The table below lists the density, Poisson's ratio and Grüneisen parameter of 6 crystals that contain tin, all calculated with PBEsol in VASP.

```
crystal             density (g/cm³)  Poisson's ratio  Grüneisen parameter at 300 K
Mg4SiSn (P4/mmm)               2.91             0.22                          1.39
Ge5Sn3 (P-43m)                 5.51             0.25                          0.67
SnP3 (R-3m)                    4.35             0.27                          0.77
ZnSnSb2 (I-42d)                5.71             0.29                          0.63
Pd6SnPb (Fm-3m)               12.45             0.34                          2.54
Ag3Sn (Cu3Au type)            10.11             0.38                          2.78
```

As a general trend, a crystal with a higher Poisson's ratio tends to have a higher density too. Compare SnP3 with Ge5Sn3. The Poisson's ratio is 0.27 for SnP3 and 0.25 for Ge5Sn3, so SnP3 has the higher Poisson's ratio, but its density is lower: 4.35 g/cm³ against 5.51 g/cm³. The highest density in the table belongs to Pd6SnPb, at 12.45 g/cm³, and the lowest to Mg4SiSn, at 2.91 g/cm³.